Notes on films with (110) faces: minimum direct gap and surface energy relative to the bulk and H2

The table below covers 6 films with (110) faces. Its columns give the minimum direct gap and surface energy relative to the bulk and H2. None of these values was measured. They come from PBEsol calculations in VASP 6.6.1.

```
crystal,crystal structure,film,minimum direct gap (eV),surface energy against bulk and H2 (J/m²)
Sn(110),diamond,"9.2 Å, H-capped",0.56,0.481
Ge(110),Ia-3,"4.9 Å, H-capped",1.48,0.318
Si(110),diamond,"5.8 Å, H-capped",1.38,0.178
SiC(110),zinc blende,"15.4 Å, H-capped",1.57,-0.022
SnC(110),zinc blende,"8.9 Å, H-capped",1.81,-0.217
C(110),diamond,"10.1 Å, H-capped",2.10,-0.789
```

The largest minimum direct gap belongs to C(110) (2.10 eV). The smallest minimum direct gap belongs to Sn(110) (0.56 eV). Crystals with a higher surface energy relative to the bulk and H2 tend to have a smaller minimum direct gap. Compare Ge(110) with Si(110). The surface energy relative to the bulk and H2 is 0.318 J/m² for Ge(110) and 0.178 J/m² for Si(110). By the tendency, you would expect the opposite of what we find: the minimum direct gap of Ge(110) is larger, 1.48 eV against 1.38 eV. Among the crystals that contain carbon, 3 in all, the mean minimum direct gap is 1.83 eV. Among the others it is 1.14 eV.